Band gaps calculated for crystals that contain cadmium

Calculations with HSE06, run in VASP, gave the band gaps of 9 crystals that contain cadmium, which are listed in the table. Structural relaxation had been carried out earlier with r2SCAN, and the relaxed structures were used as given. The mean atomic mass was derived from the formula of each crystal rather than calculated.

```
crystal     structure  band gap (eV)  mean atomic mass (u)
Ba2CdSe2F2      P-4m2          2.895                  83.3
Cd3HgS4         Pm-3m          0.000                  83.3
ZnCd3O4         Pm-3m          0.873                  58.3
Mg2ZnCdO4          Pm          2.708                  36.3
CdCu2SiTe4       Aem2          0.000                  97.2
Sc2Cd3SnO8         Cm          2.404                  48.1
MgZn2CdS4          Cm          3.148                  49.5
CaCdC2O6          R-3          5.546                  27.3
Cd7Pd3          Im-3m          0.000                 110.6
```

The mean atomic mass and the band gap mostly ran in opposite directions: crystals with a higher mean atomic mass generally showed a smaller band gap. Ba2CdSe2F2 did not follow this tendency. Its mean atomic mass was higher than that of Sc2Cd3SnO8 (83.3 u against 48.1 u), yet its band gap was larger, at 2.895 eV against 2.404 eV. We compared the 4 crystals that contain oxygen with the rest: their mean band gap was 2.883 eV, compared with 1.209 eV for the others.